Results on elastic constant C33 and estimated Vickers hardness for crystals that contain nitrogen

The table below lists the elastic constant C33 and estimated Vickers hardness of 9 crystals that contain nitrogen, as calculated with PET-OMat-S in UPET. The column for mean atomic mass requires no calculation, since it is determined by the formula.

```
crystal     structure  C33 (GPa)  mean atomic mass (u)  estimated Vickers hardness (GPa)
B2PN            P-4m2      484.2                    17                              29.5
Al5B2N7           R3m      538.6                    18                              15.2
Al3GaB2N6        P31m      498.8                    21                              20.7
Al3P2N          I-4m2      141.8                    26                               9.1
Si5SnN8          R-3m      569.5                    27                              31.0
InAlN2          P-4m2      212.4                    42                              12.1
Ga3InAs2N2       P3m1      152.6                    63                               3.4
GaIn2AsN2        P3m1      162.5                    67                               5.2
In4SbP2N        P-4m2       77.6                    82                               3.7
```

Of the crystals in the table, Si5SnN8 has the highest elastic constant C33, at 569.5 GPa, and In4SbP2N the lowest, at 77.6 GPa. Where the estimated Vickers hardness is higher, the elastic constant C33 is usually higher too. The comparison of B2PN with Al5B2N7 runs against this tendency. Although the estimated Vickers hardness of B2PN is higher, at 29.5 GPa compared with 15.2 GPa, its elastic constant C33 of 484.2 GPa is lower than the 538.6 GPa of Al5B2N7.